### Computed surface energy and mean nearest-neighbour distance for films with (11-20) faces

Using MACE 0.3.16 at the MACE-MPA-0+D3(BJ) level, I obtained the surface energy and mean nearest-neighbour distance of 13 films with (11-20) faces, as listed below.

| crystal | crystal structure | film | surface energy (J/m²) | mean nearest-neighbour distance (Å) |
|---|---|---|---|---|
| In5As3P2(11-20) | R3m | 6.4 Å | 0.7 | 2.577 |
| MgZnSeS(11-20) | P3m1 | 6.1 Å | 0.6 | 2.365 |
| Al2Ga2InSb5(11-20) | R3m | 8.9 Å | 0.6 | 2.663 |
| ZnHgSeS(11-20) | P3m1 | 4.1 Å | 0.4 | 2.380 |
| La2LuYO6(11-20) | P3m1 | 3.8 Å | 1.3 | 2.172 |
| ScInN2(11-20) | P3m1 | 3.6 Å | 1.5 | 2.025 |
| GaBP2(11-20) | R3m | 3.5 Å | 0.8 | 1.986 |
| ZnHg2SeS2(11-20) | P3m1 | 8.3 Å | 0.3 | 2.448 |
| ScAlMgO4(11-20) | R3m | 4.9 Å | 1.6 | 1.901 |
| LaYO3(11-20) | P3m1 | 3.8 Å | 1.2 | 2.197 |
| In2AsP(11-20) | R3m | 8.6 Å | 0.7 | 2.555 |
| Li2NbBiO6(11-20) | R-3 | 7.8 Å | 1.0 | 1.958 |
| AlInO3(11-20) | R3c | 10.4 Å | 1.6 | 1.919 |

I find the largest mean nearest-neighbour distance for Al2Ga2InSb5(11-20) (2.663 Å) and the smallest for ScAlMgO4(11-20) (1.901 Å). Crystals with a higher surface energy mostly have a smaller mean nearest-neighbour distance. One counterexample is In5As3P2(11-20) compared with ZnHgSeS(11-20). Its surface energy is higher (0.7 J/m² versus 0.4 J/m²), while its mean nearest-neighbour distance is larger (2.577 Å versus 2.380 Å).